Films that contain oxygen, with calculated ionisation energy and electron affinity

This table lists the ionisation energy and electron affinity of 13 films that contain oxygen. All values were calculated with BLYP in SIESTA. The structures used here are not relaxed with the same method. They were relaxed earlier with PBE.

```
crystal           crystal structure    film  ionisation energy (eV)  electron affinity (eV)
YTaO4(010)                     C2/c   5.5 Å                   6.720                     2.7
Al2O3(001)                     C2/m   5.5 Å                   6.395                     3.3
Li2ZrO3(010)                   C2/c   9.1 Å                   5.120                     2.1
YAlO3(11-20)                   R-3c   8.0 Å                   6.074                     2.1
Lu2Si2O7(110)                  C2/m   5.3 Å                   5.975                     2.5
SiO2(110)                    C222_1  13.2 Å                   6.258                     4.8
MgAlGaO4(11-20)                 R3m   6.3 Å                   5.899                     3.4
MgV2O6(010)                    C2/m   6.9 Å                   7.262                     4.4
HfNbO4(001)                  P2_1/c  10.6 Å                   3.421                     3.3
TiSiO4(100)                    Cmmm  12.6 Å                   7.311                     6.0
TiGeO4(010)                    Cmmm   9.8 Å                   7.107                     6.5
LaAsO3(001)                  P2_1/m  12.1 Å                   4.649                     1.9
Li2NbBiO6(11-20)                R-3  10.5 Å                   6.906                     6.1
```

As a rule, the ionisation energy is higher where the electron affinity is larger. This is a tendency, not a strict law. HfNbO4(001) and YAlO3(11-20) are an example where the tendency fails: the electron affinity of HfNbO4(001) is larger (3.3 eV against 2.1 eV), and still its ionisation energy, 3.421 eV, is lower than the 6.074 eV found for YAlO3(11-20). The ionisation energy ranges from 3.421 eV for HfNbO4(001) to 7.311 eV for TiSiO4(100).